# Computed density, density of states near the Fermi level and volume per atom of crystals of two elements

For 11 crystals of two elements, the density, density of states near the Fermi level and volume per atom were obtained from PBE+D3(BJ) calculations carried out in GPAW, and the results are compiled below. Unlike the other quantities, the mean atomic mass is fixed by the chemical formula and requires no calculation.

| crystal | structure | mean atomic mass (u) | density (g/cm³) | DOS within 0.2 eV of the Fermi level (states/eV per atom) | volume per atom (Å³) |
|---|---|---|---|---|---|
| LuAu | CsCl type | 186 | 14.508 | 0.478 | 21.29 |
| TaTe2 | R-3m | 145 | 9.415 | 0.637 | 25.64 |
| ZnAg | R-3m | 87 | 9.291 | 0.286 | 15.48 |
| HfTe2 | CdI2 type | 145 | 8.445 | 0.295 | 28.42 |
| PtS2 | P6_3/mmc | 86 | 8.181 | 0.585 | 17.54 |
| NbTe2 | P6_3/mmc | 116 | 7.802 | 0.802 | 24.70 |
| GaN | WC type | 42 | 6.830 | 0.271 | 10.18 |
| ZnSe | rock salt | 72 | 6.514 | 0.271 | 18.40 |
| NaCu2 | P6/mmm | 50 | 5.699 | 0.281 | 14.58 |
| GaS | NiAs type | 51 | 4.746 | 0.283 | 17.81 |
| GaS | P6_3/mmc | 51 | 3.884 | 0.374 | 21.76 |

A broad positive correlation between volume per atom and mean atomic mass is observed, with a larger volume per atom mostly going together with a higher mean atomic mass. One counterexample is found in GaS (P6_3/mmc), whose volume per atom is larger than that of ZnAg (21.76 Å³ against 15.48 Å³) while its mean atomic mass is lower (51 u against 87 u). The 3 crystals that contain tellurium show a mean volume per atom of 26.25 Å³, compared with 17.13 Å³ for the remaining ones.